Calculations with PBE in GPAW 26.7.0 gave the maximum atomic spin moment and maximum gap near the Fermi level of the 10 point defects in crystals that contain fluorine in this table. The structures had been relaxed beforehand with a different method, PBEsol.

| crystal | crystal structure | defect | max. spin moment of an atom (μB) | max. gap near the Fermi level (eV) |
|---|---|---|---|---|
| SrCaF4 | R-3m | F vacancy (10-fold site), cell of 23 atoms | 0.032 | 5.500 |
| PbF2 | fluorite | O-doped, cell of 24 atoms | 0.289 | 3.587 |
| RbKAlAgF6 | F-43m | Ag vacancy, cell of 39 atoms | 0.239 | 3.907 |
| Li2ZrF6 | P-31m | Cu interstitial, cell of 28 atoms | 0.150 | 1.764 |
| PH4F | P6_3mc | H vacancy (next to 1 P), cell of 35 atoms | 0.363 | 3.852 |
| MgF2 | Pa-3 | 25% Cu | 0.747 | 3.830 |
| KMgF3 | cubic perovskite | Mg vacancy, cell of 39 atoms | 0.159 | 7.384 |
| CsHF2 | I4/mcm | Cu interstitial, cell of 33 atoms | 0.519 | 2.343 |
| SrF2 | Pnma | S-doped, cell of 24 atoms | 0.431 | 4.677 |
| CdSnF6 | R-3 | Cd-on-Sn antisite, +1.2% biaxial strain in the (0001) plane, cell of 32 atoms | 0.283 | 3.215 |

The maximum atomic spin moment gives no clear guide to the maximum gap near the Fermi level here.